The following table holds the work function and density of states near the Fermi level of 7 films that contain yttrium. All values come from calculations with PBEsol in SIESTA 5.4.2. We take the crystal structures as relaxed with PBE and do not relax them again.

| crystal | crystal structure | film | work function (eV) | DOS within 0.2 eV of the Fermi level (states/eV per atom) |
|---|---|---|---|---|
| LaY(11-20) | R3m | 5.5 Å | 2.057 | 2.011 |
| Y2AlSi2(100) | Immm | 10.2 Å | 3.310 | 0.628 |
| LaYSb2(11-20) | R-3m | 6.8 Å | 3.445 | 0.567 |
| La3Y2C10(110) | – | 14 Å, Y at the surface | 2.869 | 0.314 |
| YTiO3(100) | Pnma | 11.4 Å | 2.966 | 0.304 |
| Y3Sc5In2N10(100) | – | 8 Å, In at the surface | 4.332 | 0.208 |
| YScSb2(001) | – | 12 Å, Y at the surface | 4.019 | 0.190 |

Sorting by density of states near the Fermi level, we find that the work function mostly falls as the density of states near the Fermi level rises. A case that does not fit is the comparison of Y2AlSi2(100) (density of states near the Fermi level 0.628 states/eV per atom, work function 3.310 eV) with La3Y2C10(110) (density of states near the Fermi level 0.314 states/eV per atom, work function 2.869 eV), where the higher density of states near the Fermi level is accompanied by a larger work function. The work function is largest for Y3Sc5In2N10(100), at 4.332 eV, and smallest for LaY(11-20), at 2.057 eV.